### Table of band gaps, crystals of space group Cmmm that contain oxygen

Set: 8 crystals of space group Cmmm that contain oxygen. Quantities: band gaps. Source: WC calculations in GPAW. Structures come from an earlier relaxation with r2SCAN. Mean atomic mass comes from the formula, not from the calculations.

```
crystal   mean atomic mass (u)  band gap (eV)
SnSiO4                    35.1           2.18
TiSnO4                    38.4           1.54
ZrSnO4                    45.7           1.91
WTeO6                     50.9           1.21
ZrHf2VO8                  52.3           0.00
BiVO4                     54.0           0.00
HfSnO4                    60.2           2.11
Ta2O5                     63.1           2.12
```

One element changes down a group: TiSnO4 1.54 eV, ZrSnO4 1.91 eV, HfSnO4 2.11 eV. The band gap rises at each step. Plotted against the mean atomic mass, the band gap shows no clear pattern. Band gaps calculated with WC are usually smaller than measured ones.